# Work function and net spin moment per atom for a set of films that contain chromium

The table lists 8 films that contain chromium with their work function and net spin moment per atom. All values were calculated with LDA in CP2K 2026.2. Before these calculations, all structures had been relaxed with PBE.

| crystal | crystal structure | film | work function (eV) | net moment per atom (μB) |
|---|---|---|---|---|
| MnCrTe2(11-20) | P-3m1 | 8.4 Å | 4.43 | 2.0 |
| CrSb(11-20) | NiAs type | 6.0 Å | 4.59 | 1.5 |
| CrAs(010) | Pnma | 7.2 Å | 4.77 | 1.4 |
| CrGeTe2(10-10) | P-3m1 | 3.6 Å | 5.00 | 1.0 |
| MnCr2Te6(001) | – | 8 Å, Cr at the surface | 5.12 | 0.8 |
| CrAgS2(11-20) | R3m | 7.1 Å | 5.07 | 0.8 |
| CrNiTe2(11-20) | – | 8 Å, Te at the surface | 4.74 | 0.7 |
| CrS2(110) | I-42d | 7.2 Å | 5.59 | 0.7 |

As a rule, the work function is smaller where the net spin moment per atom is larger. The rule does not always hold. CrNiTe2(11-20) and CrGeTe2(10-10) are a counterexample. With 1.0 μB against 0.7 μB, CrGeTe2(10-10) has the larger net spin moment per atom. But its work function is larger: 5.00 eV, against 4.74 eV for CrNiTe2(11-20).